# Calculated maximum atomic spin moment and Fermi velocity of crystals of three elements

For 8 crystals of three elements, the maximum atomic spin moment and Fermi velocity were calculated with PBE, using SIESTA. The values are collected below. These values rest on structures relaxed earlier with PBEsol.

```
crystal            max. spin moment of an atom (μB)  mean Fermi velocity (×10⁵ m/s)
MnFeCo (Fmm2)                                  2.29                           2.452
MgCrO2 (R-3m)                                  2.45                           2.616
AlCoIr2 (P3m1)                                 1.12                           2.698
FeCo2Si (Heusler)                              2.84                           2.955
CoPt2Rh (C2/m)                                 1.99                           3.054
Al2CoRh (P4/mmm)                               0.27                           3.698
Ni2SeO (P4/mmm)                                0.90                           4.408
NiCu2Ag (R-3m)                                 0.00                           5.433
```

The maximum atomic spin moment is largest for FeCo2Si (2.84 μB) and smallest for NiCu2Ag (0.00 μB). On the whole, the maximum atomic spin moment falls as the Fermi velocity rises: where the Fermi velocity is higher, the maximum atomic spin moment tends to be smaller. One case against the tendency: FeCo2Si has a Fermi velocity of 2.955 ×10⁵ m/s and MnFeCo one of 2.452 ×10⁵ m/s, but the maximum atomic spin moment of FeCo2Si (2.84 μB) is larger than that of MnFeCo (2.29 μB).